Calculations with PBEsol+D3(BJ) in VASP provide the densities of the 16 crystals that contain titanium gathered in the table below. The column of mean atomic masses is derived from the formulae and does not depend on the calculations.

```
crystal            density (g/cm³)  mean atomic mass (u)
HfTi (WC type)                10.2                113.18
TiCo (CsCl type)               7.3                 53.40
TiNi (CsCl type)               7.0                 53.28
TiSe (NiAs type)               6.6                 63.42
BaTiO3 (P4mm)                  6.2                 46.64
BaTiO3 (R3m)                   6.2                 46.64
BaTiO3 (Amm2)                  6.2                 46.64
TiO (NiAs type)                5.8                 31.93
TiC (WC type)                  4.9                 29.94
Ti2HC (R-3m)                   4.8                 27.19
Ti3Al (P-6m2)                  4.5                 42.65
TiSi2 (Fddd)                   4.3                 34.68
TiO2 (P4_2/mnm)                4.3                 26.62
Ti2AlC (P6_3/mmc)              4.2                 33.68
TiAl (WC type)                 4.0                 37.42
TiAl3 (I4/mmm)                 3.6                 32.20
```

Among these crystals the density is highest for HfTi, at 10.2 g/cm³, and lowest for TiAl3, at 3.6 g/cm³. The mean atomic mass broadly follows the density, so that crystals whose density is higher tend to have a mean atomic mass that is higher too. A departure from this tendency is seen for TiC and TiAl. Of the two, TiC has the higher density, 4.9 g/cm³ compared with 4.0 g/cm³, whereas its mean atomic mass, 29.94 u, is lower than the 37.42 u of TiAl. That TiAl is less dense than TiC despite its heavier atoms follows from the room those atoms occupy. The volume per atom is 15.5 Å³ for TiAl, compared with 10.2 Å³ for TiC, and because density equals mean atomic mass over volume per atom, this is the whole reason. The tendency is broken as well by Ti2HC and Ti2AlC. Of the two, Ti2HC has the higher density (4.8 g/cm³ against 4.2 g/cm³), whereas its mean atomic mass is lower: 27.19 u for Ti2HC and 33.68 u for Ti2AlC. Although the atoms of Ti2AlC are heavier, Ti2AlC is the less dense of the two, because those atoms take up more room: the volume per atom is 13.2 Å³ for Ti2AlC against 9.4 Å³ for Ti2HC. Since density is the mean atomic mass divided by the volume per atom, this larger volume accounts for the result entirely. Among the 4 crystals that contain aluminium, the density is 4.1 g/cm³ on average, while the remaining crystals give a mean of 6.2 g/cm³.